## Calculated bulk modulus, formation energy and maximum zone-centre phonon frequency without LO shift of crystals of space group R3m

Below are the bulk modulus, formation energy and maximum zone-centre phonon frequency without LO shift of 8 crystals of space group R3m. None of these numbers comes from experiment. They were all calculated in UPET at the PET-OMAD-S level.

```
crystal   bulk modulus (GPa)  formation energy (eV/atom)  max. phonon at Γ, no LO shift (cm⁻¹)
TaVMo2C4              311.30                      -0.256                                 704.3
HgSiSb2                47.16                       0.226                                 327.6
SiSn9                  42.14                       0.052                                 308.0
AuSbTe2                64.86                      -0.077                                 137.5
Si2Ge2Sn               64.79                       0.093                                 453.3
SiSn3Pb6               34.52                       0.247                                 263.4
AgSbTeSe               61.34                      -0.126                                 152.9
TiNbC                 165.07                      -0.637                                 671.9
```

A rough rule holds in this set. A higher formation energy tends to come with a lower bulk modulus. Treat it as a tendency only. The trend does not hold for every pair. Compare TaVMo2C4 with TiNbC. The formation energy of TaVMo2C4 is -0.256 eV/atom, that of TiNbC is -0.637 eV/atom. But the bulk modulus of TaVMo2C4 is higher, at 311.30 GPa against 165.07 GPa.